**A table of minimum direct gaps for crystals of space group R-3m**

For this table we took 13 crystals of space group R-3m and ran r2SCAN calculations in VASP to get their minimum direct gaps. All the crystal structures had been relaxed beforehand with PBEsol, and those were the structures the calculations used. Mean atomic mass was taken straight from the formula rather than from the calculations.

```
crystal     minimum direct gap (eV)  mean atomic mass (u)
Cd2SeS                        0.332                 83.96
InAgS2                        0.343                 71.70
RhAgO2                        1.112                 60.69
K4CdAs2                       1.113                 59.81
ZrRuN2                        1.023                 55.08
NaInS2                        2.561                 50.48
Rb2CdSe2O6                    4.696                 48.84
K4BiPCl12                     1.207                 45.65
NaRhO2                        1.865                 39.47
LiInO2                        3.166                 38.44
Y2Sc5N7                       1.090                 35.76
LiAlO2                        7.593                 16.48
B6O                           2.135                 11.55
```

LiAlO2 stood out with the largest minimum direct gap of the set, 7.593 eV, and Cd2SeS with the smallest minimum direct gap, 0.332 eV. On the whole, minimum direct gap and mean atomic mass pulled in opposite directions here. Where the minimum direct gap was larger, the mean atomic mass was mostly lower. NaInS2 and Y2Sc5N7 were among the cases that broke the trend. With 2.561 eV, NaInS2 had a minimum direct gap that was larger than the 1.090 eV of Y2Sc5N7, and still its mean atomic mass of 50.48 u was higher than the 35.76 u of Y2Sc5N7. Among the 6 crystals that contain oxygen, the average minimum direct gap was 3.428 eV, against 1.096 eV among all the others.